The table below lists the formation energy and mean nearest-neighbour distance of 15 crystals of space group P3m1, all calculated with rev-vdW-DF2 in VASP.

```
crystal,formation energy (eV/atom),mean nearest-neighbour distance (Å)
Zr4Ge3Pb4C5,0.60,2.381
AlBAs2,0.21,2.274
Sb4NCl,0.15,2.731
Si3GeC2,0.12,1.981
CdSiAsCl,-0.01,2.534
Hf3Ta3Ge2C4,-0.05,2.167
ZnGeSe,-0.08,2.687
Ga2Tl2TeSe3,-0.25,2.646
Sn3Se5S,-0.36,2.716
In2Pb3S6,-0.46,2.665
VPt2Se3S3,-0.51,2.456
WMo3Te2Se6,-0.52,2.576
BePbSeS,-0.55,2.338
NbMoSeS3,-1.03,2.465
Hf2TaSe4S2,-1.26,2.592
```

For these crystals, knowing the mean nearest-neighbour distance tells you little about the formation energy. Sb4NCl comes out with the largest mean nearest-neighbour distance, at 2.731 Å, while Si3GeC2 has the smallest mean nearest-neighbour distance, at 1.981 Å.

These results don't settle whether each crystal can be made. Some of them have only ever existed on paper.